Results for crystals that contain sulfur: formation energy, density and mean nearest-neighbour distance

The table below lists formation energy, density and mean nearest-neighbour distance for 10 crystals that contain sulfur. All values were calculated with SevenNet-0+D3(BJ) in SevenNet.

```
crystal	structure	formation energy (eV/atom)	density (g/cm³)	mean nearest-neighbour distance (Å)
Bi4Sb4Te3Se3S6	Pm	-0.3021	6.54	2.7729
Sb2S3	R-3m	-0.3528	4.78	2.6979
In2SeS	P-3m1	-0.5462	5.05	2.5979
ZrHfSn2S8	Pm	-1.1024	4.84	2.5578
KLiS2	P3m1	-0.9707	1.94	2.5279
Ga6In2Se5S3	P3m1	-0.5867	4.76	2.4691
PtSn2S6	C2/m	-0.4941	5.58	2.4691
Mg2ZnCdS4	P3m1	-1.1208	3.31	2.4101
GaCuS2	Ama2	-0.6076	4.44	2.2522
ZrTi3S4O4	Cm	-2.1514	3.17	2.0347
```

Bi4Sb4Te3Se3S6 has the highest density in the table, at 6.54 g/cm³. KLiS2 has the lowest, at 1.94 g/cm³. Sorting by density roughly sorts by formation energy too. A higher density mostly means a higher formation energy.

The trend fails for In2SeS and Sb2S3. Of the two, In2SeS has the higher density, at 5.05 g/cm³ against 4.78 g/cm³. Yet its formation energy of −0.5462 eV/atom is lower than the −0.3528 eV/atom of Sb2S3. Mean density: 5.45 g/cm³ for the 3 crystals that contain selenium, 4.01 g/cm³ for the rest. Sb2S3 and ZrHfSn2S8 have nearly the same density (4.78 g/cm³ and 4.84 g/cm³). Their formation energy differs clearly: −0.3528 eV/atom against −1.1024 eV/atom.